## Data on formation energy, density of states near the Fermi level, Fermi velocity and lattice parameter a for crystals of the CsCl type

This table contains calculated formation energy, density of states near the Fermi level, Fermi velocity and lattice parameter a for 10 crystals of the CsCl type. Method: PBE. Program: VASP.

| crystal | formation energy (eV/atom) | DOS within 0.2 eV of the Fermi level (states/eV per atom) | mean Fermi velocity (×10⁵ m/s) | a (Å) |
|---|---|---|---|---|
| AgAu | -0.0155 | 0.3 | 12.9 | 3.303 |
| PbBi | 0.0515 | 0.6 | 11.0 | 3.999 |
| BaCu | 0.0758 | 1.0 | 5.1 | 3.977 |
| TlSe | -0.0731 | 0.9 | 5.0 | 3.755 |
| NaS | -0.4545 | 0.9 | 4.8 | 3.402 |
| NiRu | 0.2696 | 1.2 | 4.0 | 2.916 |
| TiTa | 0.1157 | 2.1 | 3.6 | 3.271 |
| CoRh | 0.1645 | 1.4 | 3.1 | 2.968 |
| MnFe | 0.0920 | 1.2 | 3.0 | 2.811 |
| MnAl | -0.1077 | 1.0 | 2.6 | 2.944 |

Across the table, the lattice parameter a ranges from 2.811 Å for MnFe to 3.999 Å for PbBi. A higher Fermi velocity mostly goes with a larger lattice parameter a in this set. An exception is AgAu: its Fermi velocity is higher than that of BaCu (12.9 ×10⁵ m/s against 5.1 ×10⁵ m/s), but its lattice parameter a is smaller (3.303 Å against 3.977 Å). The comparison of NiRu with CoRh is also not in line with the tendency: NiRu has the higher Fermi velocity of the two (4.0 ×10⁵ m/s for NiRu, 3.1 ×10⁵ m/s for CoRh), and nevertheless its lattice parameter a is smaller (2.916 Å for NiRu, 2.968 Å for CoRh).